# Crystals of space group P-4m2 that contain bismuth compared by formation energy, lattice parameter a and net spin moment per atom

None of the values in this table are measured. The formation energy, lattice parameter a and net spin moment per atom of these 7 crystals of space group P-4m2 that contain bismuth come from PBE calculations carried out in VASP 6.6.1.

```
crystal,formation energy (eV/atom),a (Å),net moment per atom (μB)
Fe2CuAuBi2,0.307,3.852,0.807
DyLuPt2Bi2,-0.982,4.755,0.788
Ca2FeMoBi4,-0.102,4.424,0.320
LaGdPt2Bi2,-1.024,4.867,1.167
Y4Fe3Bi8,-0.311,4.541,0.142
LiNd2AgBi4,-0.623,4.601,0.828
Na2MnZnBi2,-0.146,4.526,0.000
```

Of all the crystals listed, LaGdPt2Bi2 has the largest lattice parameter a (4.867 Å) and Fe2CuAuBi2 the smallest (3.852 Å). There is no crystal that breaks the pattern: the order by lattice parameter a is the order by formation energy reversed. The mean lattice parameter a is 4.272 Å for the 3 crystals that contain iron and 4.687 Å for all the others.